**Calculated surface energy, band gap and ionisation energy for films that contain indium**

The table lists the surface energy, band gap and ionisation energy of 9 films that contain indium, calculated with PBE in VASP.

```
crystal            crystal structure   film  surface energy (J/m²)  band gap (eV)  ionisation energy (eV)
YAl2InN4(11-20)                 P3m1  8.5 Å                    0.9           1.30                   4.359
GaIn2Sb2As(11-20)               P3m1  9.0 Å                    0.4           0.75                   4.687
GaIn2SbP2(11-20)                P3m1  8.5 Å                    0.3           0.91                   4.854
AlInSbAs(11-20)                  R3m  8.7 Å                    0.3           0.91                   4.892
In5As3P2(11-20)                  R3m  8.6 Å                    0.5           0.95                   5.029
In5AsP4(100)                   I-4m2  8.5 Å                    0.5           1.08                   5.123
AlIn2As3(100)                  I-4m2  4.3 Å                    0.4           1.55                   5.173
AlIn4P5(100)                    Imm2  8.3 Å                    0.6           1.41                   5.354
InAgS2(110)                    I-42d  4.2 Å                    0.3           2.00                   6.090
```

A higher ionisation energy usually goes with a larger band gap in this set. Compare AlInSbAs(11-20) and YAl2InN4(11-20). The ionisation energy of AlInSbAs(11-20) is higher, 4.892 eV against 4.359 eV, yet its band gap of 0.91 eV is smaller than the 1.30 eV of YAl2InN4(11-20).